# Change in volume per atom, distance to the site's neighbours and substitution energy across a set of point defects in crystals that contain aluminium

Below are the change in volume per atom, distance to the site's neighbours and substitution energy of 12 point defects in crystals that contain aluminium. All values were calculated with MACE-MPA-0 using MACE 0.3.16.

```
crystal    crystal structure                      defect  change in volume (%)  mean distance to neighbours (Å)  substitution energy (eV)
Al5Mo                 P6_322  Mn-doped, cell of 36 atoms                  -0.3                           2.7637                      0.84
AlP                 wurtzite  Ge-doped, cell of 36 atoms                  -0.2                           2.3901                      1.51
AlBiO3                   R3c  Pb-doped, cell of 40 atoms                   0.0                           2.5594                      0.66
AlGa2As3                Imm2  Zn-doped, cell of 30 atoms                   0.5                           2.4704                      0.36
GaAl3N4                 P3m1  Ge-doped, cell of 32 atoms                   0.5                           1.9024                      1.13
AlMoB                   Cmcm   N-doped, cell of 30 atoms                   1.1                           1.9831                      2.57
Al2S3                   P6_1  As-doped, cell of 30 atoms                   1.3                           2.4620                      2.27
TaAlNiAg               F-43m  Au-doped, cell of 32 atoms                   1.6                           2.8054                      0.40
GaAlAs2                  R3m  Mg-doped, cell of 32 atoms                   1.7                           2.5754                      0.47
Sc2AlN3                P-3m1  Zn-doped, cell of 24 atoms                   1.8                           2.2153                      3.23
AlN                rock salt  Zr-doped, cell of 54 atoms                   2.8                           2.1391                      1.69
ScAlGa4N6                 Cm   S-doped, cell of 36 atoms                   2.8                           2.3067                      1.73
```

On the whole, the substitution energy goes down as the distance to the site's neighbours goes up, although some crystals may not fit the trend. Compare As-doped Al2S3 with Ge-doped GaAl3N4. The distance to the site's neighbours is larger for As-doped Al2S3 (2.4620 Å against 1.9024 Å), but the substitution energy of As-doped Al2S3 is higher (2.27 eV against 1.13 eV). Zn-doped AlGa2As3 and Mn-doped Al5Mo break the tendency too, since Mn-doped Al5Mo reaches the larger distance to the site's neighbours (2.7637 Å against 2.4704 Å) but ends up with the higher substitution energy (0.84 eV against 0.36 eV). The mean distance to the site's neighbours is 2.1409 Å among the 4 crystals that contain nitrogen and 2.5012 Å among those that don't. All defects here are neutral. Their energies refer to atoms exchanged with the pure elements.